Table of surface energy and band gap: films that contain aluminium

This table holds calculated surface energy and band gap for 11 films that contain aluminium. The calculations were done in VASP 6.6.1 at the PBEsol level.

```
crystal           crystal structure    film  surface energy (J/m²)  band gap (eV)
Hf4Al2CN(11-20)               P-3m1   6.4 Å                    2.3          0.000
AlCu(010)                    P2_1/m   4.1 Å                    1.6          0.000
Al2NiCu(110)                 P4/mmm  10.2 Å                    1.5          0.000
Al6Ni5Cu(010)                  Cmmm  12.2 Å                    1.8          0.000
Al2Ga3As2P3(100)               Imm2   5.9 Å                    0.9          0.223
Al2GaSb3(010)                  Imm2  13.1 Å                    0.7          0.523
Al3Ga2As5(11-20)                R3m   8.0 Å                    0.8          0.981
AlAs(10-10)                wurtzite  13.9 Å                    0.7          1.400
AlInAsP(100)                 Pmn2_1   4.1 Å                    0.6          1.790
Al2O3(11-20)                    R3m   9.1 Å                    1.6          3.322
YAlO3(11-20)                   P3m1   6.6 Å                    0.3          3.640
```

As a rule, the band gap is smaller where the surface energy is higher, though the rule is not strict. The tendency does not hold for Al2O3(11-20) and Al2GaSb3(010). With 1.6 J/m² against 0.7 J/m², Al2O3(11-20) has the higher surface energy, but with 3.322 eV against 0.523 eV, its band gap is larger.